Each row is one of 10 crystals that contain aluminium. The columns give the entropy at 298 K and mean nearest-neighbour distance. These were calculated in Quantum ESPRESSO 7.5 with PBEsol.

| crystal | structure | entropy at 298 K (J/(K·mol of atoms)) | mean nearest-neighbour distance (Å) |
|---|---|---|---|
| TaAl | Cmmm | 29.15 | 2.80 |
| NaAlSi | P4/nmm | 28.31 | 2.74 |
| LiAl | Fd-3m | 22.78 | 2.73 |
| AlGaAu | half-Heusler | 35.40 | 2.61 |
| LiAlGe | half-Heusler | 24.53 | 2.58 |
| Al3SbAsP | Cm | 27.80 | 2.43 |
| AlP | zinc blende | 21.24 | 2.37 |
| Al2InN3 | P3m1 | 14.73 | 1.92 |
| AlGaO3 | R3c | 13.56 | 1.88 |
| Al3BN4 | P-43m | 8.95 | 1.74 |

The mean nearest-neighbour distance ranges from 1.74 Å for Al3BN4 to 2.80 Å for TaAl. Crystals with a larger mean nearest-neighbour distance mostly have a higher entropy at 298 K. The tendency does not hold for NaAlSi and AlGaAu. The mean nearest-neighbour distance of NaAlSi is larger (2.74 Å, against 2.61 Å for AlGaAu). Its entropy at 298 K is lower (28.31 J/(K·mol of atoms), against 35.40 J/(K·mol of atoms)).